# Overview of the calculated density of states near the Fermi level and work function of sheets that contain tantalum

For 10 sheets that contain tantalum, the density of states near the Fermi level and work function were calculated with LDA. The calculations were performed with GPAW, and the results are collected in the table. Prior to these calculations, all structures had been relaxed with PBE+D3(BJ).

| crystal | form | DOS within 0.2 eV of the Fermi level (states/eV per atom) | work function (eV) |
|---|---|---|---|
| TaS2 | turned 180°, S over Ta | 0.76 | 6.21 |
| Ta2WS6 | single layer | 0.55 | 6.13 |
| TaWMoS6 | single layer | 0.35 | 6.06 |
| Ta2PdS6 | single layer | 0.16 | 5.83 |
| TaBiSe4 | 2 layers | 0.27 | 5.72 |
| TaSe2 | parallel, Se over Se | 0.82 | 5.67 |
| TaWSe4 | single layer | 0.58 | 5.56 |
| TaSnSe4 | 2 layers | 0.42 | 5.54 |
| Ta2SiS2 | parallel, S over Si | 0.36 | 5.35 |
| Hf2TaSe4S2 | 2 layers | 0.32 | 5.35 |

When the crystals are divided according to whether they contain selenium, the mean work function is 5.57 eV for the 5 that do and 5.92 eV for those that do not. Within this set, the work functions and densities of states near the Fermi level show no evident correlation.